Crystals that contain sodium, calculated band gap and effective hole mass

Below are calculated values of the band gap and effective hole mass for 6 crystals that contain sodium. The method throughout was r2SCAN, run in GPAW. These runs used structures relaxed previously with PBE. The mean atomic mass given in the table is simply taken from the formula of each crystal.

| crystal | mean atomic mass (u) | band gap (eV) | hole mass (mₑ) |
|---|---|---|---|
| Cs2NaBiF6 (Fm-3m) | 61.2 | 5.495 | 5.7 |
| Na3AgI4 (P-43m) | 85.6 | 3.424 | 1.4 |
| Na3VP2Cl2 (Fmm2) | 31.6 | 0.830 | 1.3 |
| NaAg3I4 (P-43m) | 106.8 | 2.270 | 0.6 |
| Na3VAs2Cl2 (Fmm2) | 42.6 | 0.721 | 1.0 |
| NaLiTa2O6 (R3) | 48.8 | 3.793 | 2.7 |

Effective hole mass runs from 0.6 mₑ for NaAg3I4 up to 5.7 mₑ for Cs2NaBiF6. By and large, the effective hole mass rises with the band gap. Crystals whose band gap is larger tend to have an effective hole mass that is larger. It does not hold for NaAg3I4 against Na3VP2Cl2: band gap 2.270 eV against 0.830 eV, but effective hole mass 0.6 mₑ against 1.3 mₑ, so the effective hole mass of NaAg3I4 is smaller. Calculations of this kind do not show whether all of these crystals can be made, and some exist only on paper.